### Values of shear modulus, bulk modulus, maximum zone-centre phonon frequency without LO shift and density for a set of crystals of space group Cm

The table lists shear modulus, bulk modulus, maximum zone-centre phonon frequency without LO shift and density for 13 crystals of space group Cm. I calculated every value with PET-OMat-S, running UPET.

| crystal | shear modulus (GPa) | bulk modulus (GPa) | max. phonon at Γ, no LO shift (cm⁻¹) | density (g/cm³) |
|---|---|---|---|---|
| GaIn7Sb7As | 19 | 38 | 212.66 | 5.4 |
| Zn3HgSe2S2 | 24 | 56 | 271.15 | 5.5 |
| MnCdS2 | 16 | 56 | 289.41 | 4.0 |
| GaIn7Sb7P | 21 | 39 | 295.02 | 5.3 |
| Y2Sc3InP6 | 48 | 85 | 322.62 | 4.1 |
| NiIr2RuSi8 | 39 | 168 | 374.63 | 7.1 |
| TaW3Si7Ge | 148 | 200 | 412.65 | 9.8 |
| AlGa3Au2P6 | 25 | 71 | 431.69 | 5.4 |
| MnCoPt2B2 | 44 | 156 | 515.12 | 13.2 |
| Ga2BSbAs2 | 41 | 68 | 572.25 | 5.3 |
| Al5Ga3As5N3 | 40 | 76 | 662.80 | 4.2 |
| HfIn2WO7 | 29 | 104 | 888.71 | 6.8 |
| Ta3SbN4O4 | 72 | 209 | 939.46 | 7.9 |

Crystals with a higher bulk modulus mostly have a higher shear modulus as well, though not in every case. NiIr2RuSi8 doesn't follow this. Its bulk modulus is higher than that of Y2Sc3InP6 (168 GPa against 85 GPa), yet its shear modulus, 39 GPa, is lower than the 48 GPa of Y2Sc3InP6. Of all the crystals here, Ta3SbN4O4 has the highest bulk modulus (209 GPa) and GaIn7Sb7As the lowest (38 GPa). A mean bulk modulus of 58 GPa holds for the 5 crystals that contain gallium, compared with 129 GPa for the others.